For 11 crystals of four elements, the effective hole mass and minimum direct gap were calculated with LDA. The calculations were run in GPAW, and the results are collected in the table below. The structures were not relaxed at the level used here. They were relaxed beforehand with PBE+D3(BJ). The column of mean atomic masses is derived from the formula, not from the calculations.

| crystal | structure | hole mass (mₑ) | minimum direct gap (eV) | mean atomic mass (u) |
|---|---|---|---|---|
| LiPH2O2 | C2/m | 3.221 | 4.858 | 11.99 |
| MgCdH4O4 | C2/m | 1.154 | 2.741 | 20.47 |
| WMoTeSe3 | P2/m | 1.123 | 0.960 | 107.38 |
| LuNbP2I2 | Pm | 0.895 | 1.098 | 97.27 |
| W2Mo2Se5S3 | Pm | 0.854 | 1.097 | 87.55 |
| W2MoSe2S4 | Cm | 0.690 | 1.446 | 83.31 |
| BiSb3Te3S3 | Cm | 0.430 | 0.397 | 105.32 |
| GaB3P2N2 | Pmm2 | 0.342 | 1.116 | 24.01 |
| AlB3P2N2 | Pmm2 | 0.338 | 1.136 | 18.67 |
| Ga3InSe3S | P3m1 | 0.181 | 0.480 | 74.12 |
| BiAsTeSe2 | R3m | 0.164 | 0.348 | 113.89 |

The table shows a tendency for the minimum direct gap to decrease as the mean atomic mass increases. The tendency does not hold for LuNbP2I2 and Ga3InSe3S: LuNbP2I2 has the higher mean atomic mass, 97.27 u against 74.12 u, but a larger minimum direct gap, 1.098 eV against 0.480 eV.